Computed minimum optical phonon frequency and mean nearest-neighbour distance for crystals that contain hafnium

For 20 crystals that contain hafnium, the table gives the minimum optical phonon frequency and mean nearest-neighbour distance as calculated with MACE-MPA-0 in MACE 0.3.16.

\begin{tabular}{lrrr}
\hline
crystal & structure & min. optical phonon at Γ (cm⁻¹) & mean nearest-neighbour distance (Å) \\
\hline
BaSrHfTiO6 & P4\_2/mmc & -276.51 & 2.183 \\
HfTiSiSnO8 & Pmmm & -226.67 & 1.954 \\
Zr2HfVO8 & Pmm2 & -202.73 & 2.039 \\
Ca3Zr2HfO9 & P-3m1 & -197.99 & 2.182 \\
HfCo6Si3Ge3 & P-6m2 & -93.02 & 2.400 \\
Sr2ZrHfO6 & I4/m & -84.95 & 2.200 \\
HfSiC2 & P6\_3mc & 28.36 & 1.989 \\
Hf4Cr2BN & P-3m1 & 31.33 & 2.429 \\
ZrHf2MoO8 & P-42m & 32.06 & 2.061 \\
Hf2Si2SO7 & Cm & 61.25 & 1.752 \\
HfTa2 & cubic Laves & 61.76 & 2.926 \\
SrHfNi2Sb2 & R3m & 70.09 & 2.642 \\
HfTi6C2N5 & R3m & 82.19 & 2.135 \\
ZrHf2VN4 & P3m1 & 84.82 & 2.208 \\
Sc2HfO5 & Cmc2\_1 & 87.84 & 2.048 \\
HfSiSn2O8 & C2/m & 100.69 & 1.919 \\
HfO2 & Pca2\_1 & 110.32 & 2.075 \\
HfTaCN & P4/mmm & 111.02 & 2.252 \\
HfRuSi & half-Heusler & 130.33 & 2.611 \\
HfCrCN & P4/mmm & 160.99 & 2.166 \\
\hline
\end{tabular}

The mean nearest-neighbour distance ranges from 1.752 Å for Hf2Si2SO7 to 2.926 Å for HfTa2. The data show no clear connection between the minimum optical phonon frequency and the mean nearest-neighbour distance.

Where a frequency is negative, it stands for an imaginary mode, and the structure is then not stable in this form.